# Elastic constant C12 and lattice parameter a across crystals of the Cu3Au type

We calculate the elastic constant C12 and lattice parameter a of 10 crystals of the Cu3Au type with PBEsol in SIESTA and collect the values in the table below.

| crystal | C12 (GPa) | a (Å) |
|---|---|---|
| CuPt3 | 221 | 3.8463 |
| InPt3 | 193 | 4.0007 |
| Cu3Pt | 177 | 3.6650 |
| Au3Pd | 174 | 4.0456 |
| MgPd3 | 141 | 3.9095 |
| Cd3Pd | 94 | 4.1696 |
| In3Pd | 65 | 4.3663 |
| La3In | 34 | 5.0076 |
| NaIn3 | 27 | 4.6470 |
| NaTl3 | 27 | 4.7820 |

- A larger lattice parameter a tends to go with a lower elastic constant C12.
- Compare La3In with NaIn3: La3In has the larger lattice parameter a (5.0076 Å versus 4.6470 Å) but the higher elastic constant C12 (34 GPa versus 27 GPa).
- The mean lattice parameter a is 3.8373 Å for the 3 crystals that contain platinum and 4.4182 Å for all others.
- La3In has the largest lattice parameter a in the table, 5.0076 Å, and Cu3Pt the smallest, 3.6650 Å.